Here we list defect formation energy and maximum shift of a host atom for 14 point defects in crystals that contain silicon. The calculations used PBE and were run in VASP 6.6.1.

```
crystal,crystal structure,defect,defect formation energy (eV),max. shift of a host atom (Å)
Si3GeSn2,Imm2,"Si interstitial, cell of 31 atoms",2.02,1.171
SiGe4Sn,C2,"Li interstitial, cell of 25 atoms",-0.07,0.199
SiC,I-4m2,"Si-on-C antisite, −1.2% biaxial strain in the (001) plane, cell of 32 atoms",3.95,0.257
SrAl2Si2,P-3m1,"Sr interstitial, cell of 46 atoms",1.48,0.270
Si4Ge3Sn,R3m,"Si-on-Ge antisite (site 2 of 3), cell of 32 atoms",0.08,0.046
Si2GeC,P3m1,"Si-on-C antisite, cell of 36 atoms",-0.71,0.349
Si5PbC6,P3m1,"O interstitial, cell of 37 atoms",0.16,0.777
Si2GeSn,P-4m2,"Sn-on-Si antisite, +2.4% biaxial strain in the (001) plane, cell of 32 atoms",0.07,0.171
NiSi,P2_13,"Ni-on-Si antisite, cell of 32 atoms",-2.19,0.195
ZrTi3Si8,Amm2,"Si vacancy (next to 6 Si, 4 Ti and 2 Zr), cell of 35 atoms",1.01,0.216
NiRuSi2,Pmn2_1,"Ru vacancy, cell of 31 atoms",2.73,0.174
Si7C,P-43m,"Si vacancy (next to 1 C), cell of 31 atoms",2.16,0.413
ZrPtSi,Pnma,"Pt-on-Zr antisite, cell of 24 atoms",2.56,0.078
Zr2HfTiSi8,Cm,"Ti-on-Si antisite (site 3 of 6), cell of 24 atoms",1.32,0.172
```

The Si-on-C antisite in SiC has the highest defect formation energy in the table, 3.95 eV. The Ni-on-Si antisite in NiSi has the lowest defect formation energy, −2.19 eV. Knowing the defect formation energy of a crystal here does not help predict its maximum shift of a host atom.

Only neutral defects are included. The energies assume exchange of atoms with the pure elements.